The table lists the band gap and surface energy of 17 films that contain thallium. All values were calculated with PBEsol in GPAW.

```
crystal          crystal structure    film  band gap (eV)  surface energy (J/m²)
TlMo3Se3(0001)              P6_3/m   6.7 Å           0.00                  1.028
BaTl2(11-20)              P6_3/mmc   5.2 Å           0.00                  0.695
TlSn2SbO6(010)                Amm2   8.6 Å           1.60                  0.646
Tl2BiSbSe4(010)               C2/m  10.5 Å           0.00                  0.464
TlAuP2(11-20)                  R3m   4.0 Å           0.00                  0.446
TlCu2S2(101)                I4/mmm   7.1 Å           0.00                  0.442
GaTlTe2(101)                I4/mcm  10.5 Å           0.45                  0.379
TlAgSe2(11-20)                 R3m   6.5 Å           0.21                  0.278
GaInTl2Se4(110)               P2/m  17.0 Å           0.20                  0.260
Tl3AsSe3(11-20)                R3m  14.6 Å           0.82                  0.257
InTlTe2(101)                I4/mcm   5.4 Å           0.88                  0.210
TlS(100)                    I4/mcm   7.7 Å           1.30                  0.179
TiTl2F6(11-20)               P-3m1   8.8 Å           3.67                  0.162
TlBr(110)                rock salt   9.3 Å           2.63                  0.149
Tl2BrCl(11-20)                R-3m   9.1 Å           2.81                  0.144
CsTlP2S6(100)                 Imm2  14.2 Å           1.67                  0.086
TlBiCl4(010)                  Cmmm  10.1 Å           1.91                  0.028
```

The surface energy tends to fall as the band gap rises. When the band gap is larger, the surface energy is mostly lower. TlSn2SbO6(010) and GaInTl2Se4(110) go against this trend. TlSn2SbO6(010) has the larger band gap of the two, 1.60 eV against 0.20 eV. Yet its surface energy is higher: 0.646 J/m² against 0.260 J/m². TlMo3Se3(0001) has the highest surface energy in the table, 1.028 J/m². TlBiCl4(010) has the lowest, 0.028 J/m².